This table brings together 8 crystals that contain sodium and reports their band gap, effective hole mass and density, which we compute with PBE in SIESTA 5.4.2. Unlike the other columns, the mean atomic mass needs no calculation, since the formula fixes it. Calculations of this kind do not show whether all of these crystals can be made, and some of them exist only on paper.

| crystal | structure | band gap (eV) | mean atomic mass (u) | hole mass (mₑ) | density (g/cm³) |
|---|---|---|---|---|---|
| NaH | rock salt | 3.770 | 12.0 | 1.5 | 1.41 |
| NaCl | rock salt | 5.048 | 29.2 | 1.4 | 2.08 |
| Na3AsS4 | P-42_1c | 1.276 | 34.0 | 1.0 | 2.47 |
| Na3CaLaSe4 | P-43m | 2.437 | 62.6 | 1.4 | 3.10 |
| NaMgVO4 | Cmcm | 3.546 | 23.2 | 2.5 | 3.11 |
| NaLiLa2Se4 | P4/mmm | 0.442 | 78.0 | 0.9 | 4.67 |
| Cs2NaBiF6 | Fm-3m | 5.018 | 61.2 | 5.5 | 5.13 |
| NaBiSO | I4_1md | 0.503 | 70.0 | 0.3 | 5.83 |

The density ranges from 1.41 g/cm³ for NaH to 5.83 g/cm³ for NaBiSO. The density and the mean atomic mass mostly rise together in this table. NaMgVO4 and Na3AsS4 run against this trend: NaMgVO4 has the higher density (3.11 g/cm³ against 2.47 g/cm³), yet its mean atomic mass is lower, 23.2 u against 34.0 u. Although its atoms are heavier, Na3AsS4 is less dense than NaMgVO4. The reason is the volume per atom, which is 22.87 Å³ for Na3AsS4 and 12.38 Å³ for NaMgVO4.